## Crystals of two elements, volume per atom, density and minimum direct gap

We calculated volume per atom, density and minimum direct gap for 13 crystals of two elements with r2SCAN-L, running VASP. The values follow.

| crystal | volume per atom (Å³) | density (g/cm³) | minimum direct gap (eV) |
|---|---|---|---|
| PbS (rock salt) | 26.7 | 7.4 | 0.707 |
| Cu3As (ReO3 type) | 23.7 | 4.6 | 0.914 |
| Se2C (C222_1) | 21.1 | 4.5 | 0.988 |
| WO3 (P4/ncc) | 13.6 | 7.1 | 1.265 |
| GeSe2 (P4_12_12) | 27.9 | 4.6 | 1.610 |
| SiSe2 (C222_1) | 28.6 | 3.6 | 2.094 |
| GeS2 (P4_12_12) | 23.7 | 3.2 | 2.345 |
| GeN2 (Pa-3) | 8.7 | 6.4 | 2.998 |
| MgS (R3m) | 22.2 | 2.1 | 3.970 |
| MgS (NiAs type) | 17.3 | 2.7 | 4.306 |
| Li2O (antifluorite) | 7.9 | 2.1 | 5.985 |
| SiO2 (P4_12_12) | 13.9 | 2.4 | 5.988 |
| BeO (P4_2/mnm) | 7.2 | 2.9 | 7.655 |

Where the minimum direct gap is larger, the density is mostly lower. An exception is BeO. Its minimum direct gap, 7.655 eV, is larger than that of MgS (R3m), 3.970 eV, but its density, 2.9 g/cm³, is higher than the 2.1 g/cm³ of MgS (R3m).